Here we collect calculated values of the change in volume per atom and distance to the site's neighbours for 13 oxygen-doped crystals. Every value comes from MACE-MPA-0 calculations run in MACE.

```
crystal     crystal structure                     defect  change in volume (%)  mean distance to neighbours (Å)
AlGa3P2N2                P3m1  O-doped, cell of 32 atoms                   2.4                             2.24
CaN2                   I4/mmm  O-doped, cell of 24 atoms                   1.4                             1.51
AlGaPN                   P3m1  O-doped, cell of 36 atoms                   0.9                             2.11
Ge3N4                   I-43d  O-doped, cell of 28 atoms                   0.9                             1.97
ZrHf3Nb2N6               P3m1  O-doped, cell of 36 atoms                   0.6                             2.37
Zr5HfN6                  Pmmm  O-doped, cell of 24 atoms                   0.4                             2.39
ZrHf3N4                 Pm-3m  O-doped, cell of 32 atoms                   0.4                             2.38
MgRh6P4                 P-6m2  O-doped, cell of 33 atoms                   0.3                             2.63
Ta2NbN3                   P-6  O-doped, cell of 36 atoms                   0.3                             2.20
TaNb3N4                    Cm  O-doped, cell of 24 atoms                   0.2                             2.26
Ti3SiC2              P6_3/mmc  O-doped, cell of 48 atoms                   0.0                             2.17
Ti2AlN               P6_3/mmc  O-doped, cell of 32 atoms                  -0.1                             2.12
ScAlN2                   R-3m  O-doped, cell of 28 atoms                  -0.4                             2.21
```

Sorting the crystals by distance to the site's neighbours does not bring any clear order to the change in volume per atom. The crystals O-doped AlGa3P2N2 and O-doped Ta2NbN3 have nearly the same distance to the site's neighbours (2.24 Å and 2.20 Å) but clearly different changes in volume per atom (2.4 % and 0.3 %). The largest change in volume per atom in the table belongs to O-doped AlGa3P2N2, at 2.4 %, and the smallest to O-doped ScAlN2, at -0.4 %. If we separate out the 3 crystals that contain phosphorus, their mean change in volume per atom comes to 1.2 %, compared with 0.4 % for the rest.